## Point defects in crystals that contain carbon, with change in volume per atom and distance to the site's neighbours

Calculated change in volume per atom and distance to the site's neighbours are tabulated for 13 point defects in crystals that contain carbon. Calculations were done with SevenNet-0 in SevenNet.

| crystal | crystal structure | defect | change in volume (%) | mean distance to neighbours (Å) |
|---|---|---|---|---|
| Hf2Ti3C5 | R-3m | 16.7% W | 0.0 | 2.195 |
| Ti2NbAs2C | P3m1 | Bi-doped, cell of 24 atoms | 5.1 | 2.890 |
| Al2CS | R3m | Cl-doped, cell of 28 atoms | 0.3 | 2.514 |
| Si2GeSnC2 | P3m1 | 12.5% N | −0.9 | 1.776 |
| Ga2CS | Cm | Cd-doped, +3.6% biaxial strain in the (10-10) plane, cell of 32 atoms | 1.2 | 2.325 |
| Cr23C6 | Fm-3m | B-doped, cell of 29 atoms | 0.8 | 2.148 |
| MoSiC2 | R3m | Bi-doped, cell of 28 atoms | 4.8 | 2.351 |
| Al4C3 | R-3m | Zn-doped, cell of 28 atoms | 1.0 | 2.120 |
| Hf2CO | R-3m | 14.3% S | 4.3 | 2.465 |
| Si3Ge2SnC2 | P3m1 | Al-doped, cell of 32 atoms | 1.1 | 2.285 |
| Hf3TiC4 | R-3m | P-doped, cell of 32 atoms | 2.0 | 2.416 |
| ZrTa2C3 | P-3m1 | Sc-doped, cell of 24 atoms | −0.3 | 2.339 |
| TaSiC2 | P3m1 | 11.1% V | −1.3 | 1.964 |

A larger change in volume per atom mostly goes with a larger distance to the site's neighbours here. Compare Cd-doped Ga2CS (change in volume per atom 1.2 %, distance to the site's neighbours 2.325 Å) with Cl-doped Al2CS (change in volume per atom 0.3 %, distance to the site's neighbours 2.514 Å). Cd-doped Ga2CS has the larger change in volume per atom, yet the smaller distance to the site's neighbours. A mean distance to the site's neighbours of 2.094 Å is found for the 4 crystals that contain silicon, against 2.379 Å for the rest.